For 10 crystals that contain silicon, the table lists volume per atom, density and density of states near the Fermi level as calculated at the PBE+D3(BJ) level in CP2K 2026.2. Unlike the other columns, the mean atomic mass is fixed by the formula.

\begin{tabular}{lrrrr}
\hline
crystal & volume per atom (Å³) & density (g/cm³) & mean atomic mass (u) & DOS within 0.2 eV of the Fermi level (states/eV per atom) \\
\hline
SiGe4Pb3 (P3m1) & 29.643 & 6.6 & 118 & 0.1 \\
Si3GeSnC3 (P3m1) & 14.033 & 4.6 & 39 & 0.1 \\
BaSi2 (P6/mmm) & 24.226 & 4.4 & 64 & 0.5 \\
Ca3SiGe5 (R3) & 22.750 & 4.1 & 57 & 0.1 \\
CaIn2Si2 (P4mm) & 27.359 & 4.0 & 65 & 0.2 \\
SrSi (Cmcm) & 26.581 & 3.6 & 58 & 0.4 \\
GaSiGeO6 (P2) & 16.576 & 3.0 & 30 & 0.9 \\
Si3C (R3m) & 14.211 & 2.8 & 24 & 0.2 \\
CaSi2 (P6/mmm) & 19.469 & 2.7 & 32 & 0.5 \\
MgSiN2 (P-6m2) & 13.067 & 2.6 & 20 & 0.6 \\
\hline
\end{tabular}

As a rule, a higher density of states near the Fermi level goes with a lower density here, with some exceptions. BaSi2 goes against this. Its density of states near the Fermi level is higher than that of Si3C (0.5 states/eV per atom against 0.2 states/eV per atom), yet its density is higher (4.4 g/cm³ against 2.8 g/cm³).